Crystals of space group R3, calculated density and elastic constant C11

Listed are 10 crystals of space group R3 with their density and elastic constant C11, as calculated with MACE-MPA-0 in MACE. Not all of these crystals are necessarily possible to make. Calculations like these do not decide this, and some exist only on paper.

```
crystal         density (g/cm³)  C11 (GPa)
Lu4ScAl2GaO12              7.54        314
Zn2GePbO6                  7.39        279
FeNi2TeO6                  5.92        285
TiZn2SiO6                  5.20        393
TiMn2SnO6                  5.19        280
NaLi3Nb2Sb2O12             4.90        229
Na3LiNb2Sb2O12             4.87        243
YAlO3                      4.60        302
Na2ZrMoO6                  4.30        190
NbAlCd2S6                  4.20        107
```

The density and the elastic constant C11 largely follow each other: a higher density usually comes with a higher elastic constant C11. Zn2GePbO6 departs from this. Its density is higher than that of YAlO3 (7.39 g/cm³ against 4.60 g/cm³), yet its elastic constant C11 is lower (279 GPa against 302 GPa). The highest density is found for Lu4ScAl2GaO12 and the lowest density for NbAlCd2S6, at 7.54 g/cm³ and 4.20 g/cm³.